Young's modulus and bulk modulus of crystals that contain antimony

Calculations with PET-OMat-S in UPET gave Young's modulus and bulk modulus for 17 crystals that contain antimony, as tabulated below. The mean atomic mass column is derived from the formula and was not calculated.

```
crystal              Young's modulus (GPa)  bulk modulus (GPa)  mean atomic mass (u)
K2Mg2BiSb (P4mm)                      31.7                  20                  76.3
In4Sb3P (P3m1)                        49.5                  40                 106.9
AlGa3In2Sb6 (Cm)                      58.3                  41                  99.7
In4SbAs3 (P3m1)                       52.6                  43                 100.7
In4SbAs2P (Pm)                        60.2                  46                  95.2
Al3In3Sb4P2 (Cm)                      59.0                  47                  81.2
Ga2InSbAs2 (I-4m2)                    72.4                  49                  87.6
Al3GaIn2Sb2As4 (Cm)                   76.0                  53                  77.0
AlGa3SbAs3 (Pmm2)                     89.1                  56                  72.8
Al6BiSbAs4 (C222)                     84.2                  57                  66.0
AlGa3SbP3 (Pmm2)                     101.0                  66                  56.4
Ga8SbP7 (Cm)                         108.3                  69                  56.0
Al4Sb3As (Pm-3m)                      30.0                  69                  68.5
CoOsSb4 (P2/m)                       176.4                 110                 122.7
Co2Sb2PS (Pm)                        171.4                 119                  70.7
K2NbSbO6 (P4/mmm)                    265.8                 153                  38.9
Ta3Nb3Sb2 (R32)                      176.6                 165                 133.1
```

Crystals with a higher Young's modulus mostly have a higher bulk modulus as well. An exception: In4SbAs2P has a Young's modulus of 60.2 GPa against 30.0 GPa for Al4Sb3As, so the higher value, but a bulk modulus of 46 GPa against 69 GPa, which is lower. The 7 crystals that contain indium have a mean Young's modulus of 61.1 GPa. The others average 123.5 GPa. At the top of the Young's modulus range is K2NbSbO6 with 265.8 GPa. At the bottom is Al4Sb3As with 30.0 GPa.